**Calculated maximum shift of a host atom and outward shift of the neighbours of point defects in crystals that contain magnesium**

Calculations with PET-OMat-S in UPET 0.3.1 provided the maximum shift of a host atom and outward shift of the neighbours of the 11 point defects in crystals that contain magnesium in the table.

```
crystal     crystal structure                                                      defect  max. shift of a host atom (Å)  mean outward shift of neighbours (Å)
MgZnO2                  P-4m2                                 O vacancy, cell of 31 atoms                           0.26                                  -0.1
MgBC                    P-6m2                           C-on-B antisite, cell of 36 atoms                           0.11                                  -0.1
Mg2AsH                 P4/mmm                                As vacancy, cell of 31 atoms                           0.09                                   0.0
YMg                     P-6m2          Y vacancy (next to 3 Mg and 9 Y), cell of 23 atoms                           0.89                                   0.0
MgCoO2                 Pmn2_1                         Co-on-Mg antisite, cell of 32 atoms                           0.03                                   0.0
Mg2Pb2Se3S                 Cm  Se-on-S antisite (next to 2 Mg and 4 Pb), cell of 32 atoms                           0.11                                   0.0
MgCr2O4                spinel                         Cr-on-Mg antisite, cell of 28 atoms                           0.06                                   0.1
MgGaInO4                  R3m                         Mg-on-Ga antisite, cell of 28 atoms                           0.08                                   0.1
KMgF3        cubic perovskite                                Mg vacancy, cell of 39 atoms                           0.13                                   0.1
Mg2CoO4                spinel                                Mg vacancy, cell of 27 atoms                           0.18                                   0.1
MgZn5O6                    Cm                  Zn vacancy (site 5 of 5), cell of 35 atoms                           0.26                                   0.2
```

The outward shift of the neighbours and the maximum shift of a host atom show no systematic relation here. Of the crystals in the table, the Y vacancy in YMg has the largest maximum shift of a host atom (0.89 Å) and the Co-on-Mg antisite in MgCoO2 the smallest maximum shift of a host atom (0.03 Å).